## Worked example: effective hole mass, minimum direct gap and effective electron mass of crystals that contain aluminium

Consider the following 9 crystals that contain aluminium. Their effective hole mass, minimum direct gap and effective electron mass were calculated using CP2K 2026.2 at the PBE level, and the results are given in the table. It should be borne in mind that the atomic positions and cell shapes come from a prior relaxation with PBEsol.

| crystal | hole mass (mₑ) | minimum direct gap (eV) | electron mass (mₑ) |
|---|---|---|---|
| TaNbAl2O8 (Imm2) | 1.78 | 2.3 | 1.461 |
| YAlO3 (R-3c) | 0.94 | 5.2 | 1.054 |
| ScAl2GaN4 (R-3m) | 0.69 | 2.2 | 0.467 |
| ScAlGaInO6 (R3) | 1.64 | 3.5 | 0.341 |
| Al2AsP (F-43m) | 0.28 | 1.5 | 0.313 |
| AlInO3 (R3c) | 2.83 | 2.5 | 0.286 |
| Sc2Al3Ga3N8 (Pm) | 0.67 | 2.9 | 0.272 |
| Al2Se3 (R-3c) | 0.51 | 1.3 | 0.099 |
| InAlSb2 (Cm) | 0.10 | 0.5 | 0.046 |

The minimum direct gap and the effective hole mass broadly rise together: the crystals with a larger minimum direct gap are, for the most part, those with a larger effective hole mass. Compare YAlO3 with AlInO3: YAlO3 has the larger minimum direct gap, 5.2 eV as against 2.5 eV, and yet its effective hole mass (0.94 mₑ) is smaller than that of AlInO3 (2.83 mₑ).